**Calculated maximum atomic spin moment and density of states near the Fermi level of cobalt vacancies**

This table holds calculated maximum atomic spin moment and density of states near the Fermi level for 9 cobalt vacancies. The method is PBEsol, the program VASP.

| crystal | crystal structure | defect | max. spin moment of an atom (μB) | DOS within 0.4 eV of the Fermi level (states/eV per atom) |
|---|---|---|---|---|
| Al2CoIr | P4/mmm | Co vacancy, cell of 31 atoms | 0.102 | 0.30 |
| Al3CoNiRh | Immm | Co vacancy (site 1 of 2), cell of 23 atoms | 0.000 | 0.47 |
| CoSn2 | I4/mcm | Co vacancy, cell of 23 atoms | 0.123 | 0.56 |
| VAlFeCo | F-43m | Co vacancy, cell of 31 atoms | 0.544 | 0.79 |
| MnGaCo2 | Heusler | Co vacancy, cell of 31 atoms | 2.797 | 0.81 |
| FeCo | CsCl type | Co vacancy, cell of 31 atoms | 2.742 | 0.82 |
| CoNiCu | I4mm | Co vacancy, cell of 26 atoms | 1.674 | 1.03 |
| Co5Ni4 | I4/mmm | Co vacancy (next to 8 Co and 4 Ni), cell of 26 atoms | 1.695 | 1.15 |
| Co3Ir | P-6m2 | Co vacancy (next to 9 Co and 3 Ir), cell of 35 atoms | 1.724 | 1.21 |

Crystals with a higher density of states near the Fermi level mostly have a larger maximum atomic spin moment as well. One exception is the Co vacancy in Co5Ni4. Its density of states near the Fermi level is higher than that of the Co vacancy in MnGaCo2, 1.15 states/eV per atom against 0.81 states/eV per atom, but its maximum atomic spin moment is smaller, 1.695 μB against 2.797 μB. At 1.21 states/eV per atom, the density of states near the Fermi level of the Co vacancy in Co3Ir is the highest in the table. At 0.30 states/eV per atom, that of the Co vacancy in Al2CoIr is the lowest.